### Crystals of space group Pmmm compared by density and volume per atom

For 9 crystals of space group Pmmm, we calculated density and volume per atom with MACE-MPA-0, using MACE. The results are given in the following table. Only the mean atomic mass is not a calculated quantity here. It is fixed by the formula.

| crystal | density (g/cm³) | volume per atom (Å³) | mean atomic mass (u) |
|---|---|---|---|
| CoIr3 | 19.243 | 13.711 | 158.9 |
| Nb2CN | 7.855 | 11.196 | 53.0 |
| HfTi2NbSi4 | 6.338 | 15.701 | 59.9 |
| W3MoO12 | 6.066 | 14.364 | 52.5 |
| W2MoTeO12 | 5.699 | 14.263 | 49.0 |
| Sc2ZrAs2SeS | 4.758 | 22.038 | 63.1 |
| Zr2SiGeS8 | 3.480 | 21.456 | 45.0 |
| Mg3SiTe | 2.816 | 26.964 | 45.7 |
| Na3InS2 | 2.351 | 29.180 | 41.3 |

At the upper end of the volume per atom column stands Na3InS2 with 29.180 Å³. At the lower end stands Nb2CN with 11.196 Å³. When the crystals are compared pairwise, the one with the larger volume per atom mostly has the lower density. An exception is found in HfTi2NbSi4 and W2MoTeO12. The volume per atom is 15.701 Å³ for HfTi2NbSi4 and 14.263 Å³ for W2MoTeO12, so HfTi2NbSi4 has the larger volume per atom, while its density, 6.338 g/cm³, is higher than that of W2MoTeO12, 5.699 g/cm³. HfTi2NbSi4 is denser than W2MoTeO12 even though its volume per atom is larger. The reason is that its atoms are heavier on average, at 59.9 u against 49.0 u, and density is the mean atomic mass divided by the volume per atom.